Calculated maximum shift of a host atom, outward shift of the neighbours and defect formation energy of point defects in crystals that contain antimony

The table below lists the maximum shift of a host atom, outward shift of the neighbours and defect formation energy of 17 point defects in crystals that contain antimony, as they were calculated with PBE+D3(BJ) in the unnamed plane-wave code.

| crystal | crystal structure | defect | max. shift of a host atom (Å) | mean outward shift of neighbours (Å) | defect formation energy (eV) |
|---|---|---|---|---|---|
| BiSbN2F2 | C2/c | Bi-on-Sb antisite, cell of 24 atoms | 0.20 | 0.1 | 1.7 |
| BiSbS3 | P2_1/m | Sb vacancy, cell of 29 atoms | 0.29 | 0.1 | 2.7 |
| Bi3Sb3Te5Se4 | Cm | Te-on-Se antisite (next to 1 Bi and 2 Sb), cell of 30 atoms | 0.06 | 0.0 | 0.2 |
| Sb4Te3Se3 | C2/m | Sb vacancy (next to 4 Se and 2 Te), cell of 29 atoms | 0.43 | 0.0 | 1.6 |
| InBi4SbTe9 | P1 | Te vacancy (site 4 of 9), cell of 29 atoms | 0.15 | 0.0 | 1.5 |
| BiSb3Te4S2 | R3m | Bi-on-Te antisite (site 3 of 4), cell of 30 atoms | 0.20 | 0.0 | 1.1 |
| Bi3SbTe6 | Pm | Bi vacancy (site 3 of 3), cell of 29 atoms | 0.42 | 0.0 | 2.2 |
| BiSb3Te5Se | R3m | Sb-on-Te antisite (site 3 of 5), cell of 30 atoms | 0.11 | -0.1 | 0.8 |
| BiSbTe3 | Cm | Bi vacancy (site 2 of 3), cell of 39 atoms | 0.26 | -0.1 | 2.0 |
| SbAs7 | Pm | As vacancy (site 4 of 7), cell of 63 atoms | 0.39 | -0.1 | 1.3 |
| BiSbTe2Se | C2/m | Se vacancy, cell of 29 atoms | 0.26 | -0.1 | 2.0 |
| Sb2Te3 | R-3m | Te vacancy (6-fold site), cell of 34 atoms | 0.16 | -0.1 | 2.0 |
| Bi2Sb4Te9 | Cm | Te vacancy (site 6 of 9), cell of 29 atoms | 0.61 | -0.2 | 1.8 |
| BiSb3Te6 | Cm | Te vacancy (site 2 of 6), cell of 29 atoms | 0.43 | -0.2 | 1.6 |
| BiSb5Te9 | Cm | Te vacancy (site 4 of 9), cell of 29 atoms | 0.41 | -0.2 | 1.5 |
| Sb4As3Br3 | C2/m | As vacancy (6-fold site), cell of 39 atoms | 0.44 | -0.2 | 0.2 |
| BiSb3Te3S3 | R3m | Te vacancy (next to 3 Sb), cell of 29 atoms | 0.40 | -0.2 | 1.4 |

The values of the outward shift of the neighbours were scattered without a clear pattern when set against the defect formation energy. Only neutral defects were considered, with energies defined for exchange of atoms with the pure elements.